## Table of crystals of space group R3m with their computed mean nearest-neighbour distance and density

What you see in the table are the mean nearest-neighbour distance and density of 11 crystals of space group R3m, calculated with PBEsol using VASP 6.6.1. Keep in mind that the mean atomic mass comes from the formula, not from the calculations.

```
crystal	mean nearest-neighbour distance (Å)	density (g/cm³)	mean atomic mass (u)
ZnCd2Hg2Te5	2.7603	6.67	132.94
MgPb4TeSe4	2.9779	7.74	129.66
AlCdBiTe	2.7242	5.99	118.99
Cd5Te4S	2.7227	5.69	110.45
SrAg4SbP	2.7355	7.66	95.98
BaHfO2	2.1438	7.34	86.95
Ga8As4P3N	2.2631	4.98	60.28
YCuSO	2.2072	5.28	50.13
Sr3TiMoO8	1.9321	4.61	41.13
Nb2Si3C5	1.9462	4.67	33.01
Cr3Fe2O8	1.8920	4.87	30.44
```

The mean atomic mass and the mean nearest-neighbour distance mostly go up together here. Where the mean atomic mass is higher, the mean nearest-neighbour distance is usually larger too. One pair that breaks the pattern is ZnCd2Hg2Te5 and MgPb4TeSe4. The mean atomic mass of ZnCd2Hg2Te5 is 132.94 u and that of MgPb4TeSe4 is 129.66 u, yet the mean nearest-neighbour distance of ZnCd2Hg2Te5, 2.7603 Å, is smaller than the 2.9779 Å of MgPb4TeSe4. Of all the crystals here, MgPb4TeSe4 has the largest mean nearest-neighbour distance, at 2.9779 Å, and Cr3Fe2O8 has the smallest, at 1.8920 Å.